### Films that contain lead: band gap, surface energy and electron affinity

For 13 films that contain lead, the band gap, surface energy and electron affinity were calculated with r2SCAN using GPAW. The results are given below.

| crystal | crystal structure | film | band gap (eV) | surface energy (J/m²) | electron affinity (eV) |
|---|---|---|---|---|---|
| SnPbTeS(100) | Pmmn | 8.7 Å | 0.662 | 0.197 | 3.642 |
| Pb2SeS(100) | P4/nmm | 6.4 Å | 0.845 | 0.469 | 3.849 |
| Pb4TeSeS2(100) | C2/m | 21.1 Å | 0.886 | 0.409 | 4.340 |
| Pb5SeS4(100) | C2/m | 6.2 Å | 0.905 | 0.461 | 3.922 |
| PbTe(001) | rock salt | 9.7 Å | 1.081 | 0.251 | 3.626 |
| Cd2Pb3Se5(010) | C2/m | 12.0 Å | 1.242 | 0.203 | 3.556 |
| Pb4Te3S(100) | C2/m | 14.5 Å | 1.245 | 0.371 | 4.117 |
| PbS(11-20) | P6_3mc | 8.2 Å | 1.405 | 0.313 | 3.378 |
| Sn2Pb3S5(010) | C2/m | 11.7 Å | 1.494 | 0.060 | 3.019 |
| Pb5Se2S3(010) | Immm | 12.2 Å | 1.528 | 0.174 | 3.094 |
| SnPb2Se3(100) | I4/mmm | 4.3 Å | 1.596 | 0.189 | 3.340 |
| PbSnS2(010) | Amm2 | 4.1 Å | 1.702 | 0.205 | 3.579 |
| PbSO3(010) | P2_1/m | 5.3 Å | 3.732 | 0.339 | 2.634 |

The surface energy ranges from 0.060 J/m² for Sn2Pb3S5(010) to 0.469 J/m² for Pb2SeS(100). Where the electron affinity is larger, the surface energy is usually higher as well. SnPbTeS(100) and PbSO3(010) run against this tendency: SnPbTeS(100) has the larger electron affinity (3.642 eV against 2.634 eV), yet its surface energy is lower (0.197 J/m² against 0.339 J/m²). Crystals that contain tin, 4 in number, average a surface energy of 0.163 J/m². The rest average 0.332 J/m².